For 16 crystals of space group Amm2, the mean nearest-neighbour distance and density were calculated with vdW-DF-cx, using SIESTA. The table collects the results. The column of mean atomic masses is derived from the formulas rather than computed.

| crystal | mean nearest-neighbour distance (Å) | mean atomic mass (u) | density (g/cm³) |
|---|---|---|---|
| Li4SiPCN3 | 1.7540 | 14.1 | 1.4 |
| WMoO6 | 1.8125 | 47.0 | 6.3 |
| Li4Si2PN3 | 1.8528 | 15.7 | 1.5 |
| NbO2F | 1.9259 | 36.0 | 3.9 |
| NbS2F | 2.1643 | 44.0 | 3.0 |
| BaSrHf2O6 | 2.2311 | 67.8 | 7.9 |
| NbSe2F | 2.2515 | 67.5 | 4.2 |
| Ga4AsP3 | 2.3951 | 55.8 | 4.3 |
| WMoSe6 | 2.4021 | 94.2 | 6.5 |
| Ga3InAsP3 | 2.4346 | 61.5 | 4.5 |
| TiWSi4 | 2.5718 | 57.3 | 6.8 |
| In4AsP3 | 2.5828 | 78.4 | 4.8 |
| Ga2In2Sb3P | 2.6154 | 95.7 | 5.3 |
| TiTaAl3Co | 2.6371 | 61.4 | 6.9 |
| NiAgPdSn | 2.6667 | 97.9 | 10.3 |
| GaIn3Sb3P | 2.6838 | 101.3 | 5.3 |

Crystals with a higher mean atomic mass mostly have a larger mean nearest-neighbour distance as well. The tendency does not hold for WMoSe6 and TiTaAl3Co. The mean atomic mass of WMoSe6 is higher (94.2 u against 61.4 u), but its mean nearest-neighbour distance is smaller (2.4021 Å against 2.6371 Å). The mean nearest-neighbour distance ranges from 1.7540 Å for Li4SiPCN3 to 2.6838 Å for GaIn3Sb3P.